The following table contains 10 point defects in crystals that contain manganese. For each, the outward shift of the neighbours and maximum atomic spin moment were computed with PBE in GPAW.

```
crystal     crystal structure                                               defect  mean outward shift of neighbours (Å)  max. spin moment of an atom (μB)
MnZnF4                   Cmmm  F vacancy (next to 2 Mn and 1 Zn), cell of 23 atoms                                 -0.40                             4.461
MnCoF4                   Cmm2                  Mn-on-Co antisite, cell of 24 atoms                                  0.05                             4.449
MnPS3                       –            P-on-Mn antisite, sheet, cell of 30 atoms                                 -0.08                             4.118
LiMn2InTe4              I-42m                         Mn vacancy, cell of 31 atoms                                 -0.06                             4.024
Sc2MnSe4               spinel                         Sc vacancy, cell of 27 atoms                                  0.07                             4.011
MnCr2S4                spinel                         Mn vacancy, cell of 27 atoms                                  0.01                             3.986
Mn2CoCuSb2                R3m           Mn vacancy (4-fold site), cell of 23 atoms                                  0.00                             3.570
NaMnAs                 P4/nmm                  As-on-Mn antisite, cell of 24 atoms                                  0.23                             3.484
Ti3MnO8                P6_3mc            O vacancy (site 2 of 4), cell of 23 atoms                                  0.15                             3.414
HfMnBe24                 C2/m   Hf-on-Be antisite (site 6 of 10), cell of 26 atoms                                  0.25                             1.685
```

Of the crystals in the table, the Hf-on-Be antisite in HfMnBe24 has the largest outward shift of the neighbours at 0.25 Å, and the F vacancy in MnZnF4 the smallest at -0.40 Å. There is a general tendency for the outward shift of the neighbours to be smaller in crystals with a larger maximum atomic spin moment.

The tendency does not hold for the Mn-on-Co antisite in MnCoF4 and the Mn vacancy in LiMn2InTe4: with 4.449 μB the maximum atomic spin moment of the Mn-on-Co antisite in MnCoF4 is larger than the 4.024 μB of the Mn vacancy in LiMn2InTe4, while the outward shift of the neighbours of the Mn-on-Co antisite in MnCoF4, 0.05 Å, is larger than that of the Mn vacancy in LiMn2InTe4, -0.06 Å. The comparison of the Sc vacancy in Sc2MnSe4 with the Mn vacancy in Mn2CoCuSb2 gives a further counterexample. Here the Sc vacancy in Sc2MnSe4 has the larger maximum atomic spin moment (4.011 μB versus 3.570 μB), and its outward shift of the neighbours, at 0.07 Å, is nevertheless larger than the value of 0.00 Å for the Mn vacancy in Mn2CoCuSb2. The F vacancy in MnZnF4 and the Mn-on-Co antisite in MnCoF4 differ little in maximum atomic spin moment, with 4.461 μB and 4.449 μB respectively, but considerably in outward shift of the neighbours, with -0.40 Å and 0.05 Å.